Table of mean nearest-neighbour distance and work function: films with (11-20) faces

The mean nearest-neighbour distance and work function below were calculated for 10 films with (11-20) faces with LDA, using GPAW 26.7.0.

```
crystal          crystal structure                     film  mean nearest-neighbour distance (Å)  work function (eV)
Ag3Ge(11-20)                 P-6m2                    4.3 Å                               2.6740                4.89
Si3Ge2C(11-20)                P3m1                    7.2 Å                               2.1248                4.88
MoP(11-20)                 WC type                    8.0 Å                               2.3849                4.76
SiGe2C(11-20)                  R3m                    7.1 Å                               2.0537                4.65
TaN(11-20)                 WC type                    7.3 Å                               2.1158                4.64
TaNbC2(11-20)                 R-3m                    6.3 Å                               2.1016                4.41
ZrB2(11-20)                 P6/mmm                    9.4 Å                               1.9885                4.17
InTl3Pb2(11-20)                  –  10 Å, In at the surface                               3.2206                4.12
HfTaC2(11-20)                 R-3m                    9.5 Å                               2.1485                4.02
Y3C2Br(11-20)                P-3m1                    3.6 Å                               2.2983                2.47
```

No clear link between mean nearest-neighbour distance and work function appears here. Of all entries, Ag3Ge(11-20) has the largest work function (4.89 eV) and Y3C2Br(11-20) the smallest (2.47 eV). The 3 entries that contain germanium average 4.81 eV in work function, against 4.08 eV for all other entries.